Here we look at 12 crystals of two elements. Their band gaps were calculated with PW91, using FLEUR, and are given in the table. For the crystal structures we relied on a previous relaxation done with PBE+D3(BJ). Unlike the other columns, the mean atomic mass is taken from the formula and not from the calculations.

| crystal | band gap (eV) | mean atomic mass (u) |
|---|---|---|
| HfTe2 (CdI2 type) | 0.0 | 144.6 |
| NbSe2 (P6_3/mmc) | 0.0 | 83.6 |
| PtS2 (CdI2 type) | 0.0 | 86.4 |
| PtSe2 (CdI2 type) | 0.0 | 117.7 |
| PtTe2 (CdI2 type) | 0.0 | 150.1 |
| InTe (R3m) | 0.2 | 121.2 |
| SnSe2 (CdI2 type) | 0.3 | 92.2 |
| Bi2S3 (R-3m) | 0.6 | 102.8 |
| MoSe2 (P6_3/mmc) | 0.7 | 84.6 |
| HfS2 (CdI2 type) | 0.8 | 80.9 |
| CdCl2 (R-3m) | 3.4 | 61.1 |
| MgCl2 (CdI2 type) | 5.6 | 31.7 |

When we compare the band gap with the mean atomic mass, we see that a larger band gap usually comes with a lower mean atomic mass. One case that goes against this is Bi2S3 compared with NbSe2. With a band gap of 0.6 eV against 0.0 eV, Bi2S3 has the larger band gap, but its mean atomic mass of 102.8 u is higher than the 83.6 u of NbSe2. InTe compared with PtS2 does not follow the tendency either. With 0.2 eV against 0.0 eV, InTe has the larger band gap, yet InTe has a mean atomic mass of 121.2 u, which is higher than the 86.4 u we got for PtS2.